Calculated band gap and volume per atom for crystals that contain oxygen

We calculated the band gap and volume per atom of 10 crystals that contain oxygen with PBEsol in VASP. The table gives the values.

```
crystal             band gap (eV)  volume per atom (Å³)
MgCo2O3 (P3m1)                0.0                11.205
LaYTaNbO8 (C2)                3.6                12.797
Zn2CuO3 (P3m1)                0.0                11.618
TiSiSnO6 (P1)                 3.3                14.659
BaAg2O2 (I4_1/amd)            1.8                18.228
Ba3Si6N2O12 (P-3)             4.6                13.663
Hf2NbGeO8 (Pmm2)              0.0                10.623
Na4VInO6 (Cm)                 2.7                14.868
MgSc2ZrO6 (P4/mmm)            0.0                12.118
MnFeSb2O6 (R3)                0.0                11.895
```

A larger band gap tended to go with a larger volume per atom in this set. LaYTaNbO8 did not follow this tendency. Its band gap was larger than that of BaAg2O2 (3.6 eV against 1.8 eV), yet its volume per atom was smaller, at 12.797 Å³ against 18.228 Å³. The largest volume per atom in the table was found for BaAg2O2 (18.228 Å³), the smallest volume per atom for Hf2NbGeO8 (10.623 Å³).